Here the calculated minimum direct gaps are shown for 14 crystals that contain germanium. The values come from LDA calculations carried out in CP2K 2026.2. The mean atomic mass follows from the formula of each crystal, so it is known before any calculation is run.

```
crystal	structure	minimum direct gap (eV)	mean atomic mass (u)
GeSiC2	P3m1	3.58	31.2
Si13Ge	R3	1.40	31.3
CaGeO3	R-3	4.57	32.1
Si5GeP8	Cc	0.50	32.9
Si4Ge	C2/m	0.86	37.0
Si3Ge	Cmcm	0.55	39.2
In2SiGeO7	Cm	2.54	40.2
GeO	P4/nmm	1.65	44.3
Si5Ge3	P-43m	0.42	44.8
SiGe	C2/m	0.83	50.4
SiGe3	Pmn2_1	0.24	61.5
SiGe4	C2/m	0.78	63.7
GeBiSbTe4	R-3m	0.25	130.5
GeBi3SbTe7	P3m1	0.23	142.9
```

The minimum direct gap ranges from 0.23 eV for GeBi3SbTe7 to 4.57 eV for CaGeO3. As a general tendency, the minimum direct gap and the mean atomic mass move in opposite directions: crystals whose minimum direct gap is larger usually have a lower mean atomic mass. Si5GeP8 and GeO are one counterexample. The minimum direct gap of GeO (1.65 eV) is larger than that of Si5GeP8 (0.50 eV), but the mean atomic mass of GeO (44.3 u) is higher than that of Si5GeP8 (32.9 u).